For 6 films that contain rhenium I calculated the surface energy and work function with r2SCAN, using VASP 6.6.1, and the following table sets out the results.

```json
[
  {"crystal": "ReW3(010)", "crystal structure": "Immm", "film": "8.9 Å", "surface energy (J/m²)": 3.405, "work function (eV)": 5.0},
  {"crystal": "ReTe2(001)", "crystal structure": "Pa-3", "film": "9.8 Å", "surface energy (J/m²)": 0.613, "work function (eV)": 4.7},
  {"crystal": "ReGe2(100)", "crystal structure": "C2/m", "film": "16.0 Å", "surface energy (J/m²)": 1.695, "work function (eV)": 4.7},
  {"crystal": "MgReN2(11-20)", "crystal structure": "P6_3/mmc", "film": "4.3 Å", "surface energy (J/m²)": 1.897, "work function (eV)": 4.1},
  {"crystal": "UReB4(010)", "crystal structure": "Cmmm", "film": "9.3 Å", "surface energy (J/m²)": 2.795, "work function (eV)": 3.1},
  {"crystal": "ThReB4(010)", "crystal structure": "Cmmm", "film": "9.5 Å", "surface energy (J/m²)": 2.376, "work function (eV)": 3.1}
]
```

If we sort the table by surface energy, ReTe2(001) comes at one end with 0.613 J/m² and ReW3(010) at the other with 3.405 J/m². Knowing the work function of a crystal in this table tells us little about its surface energy.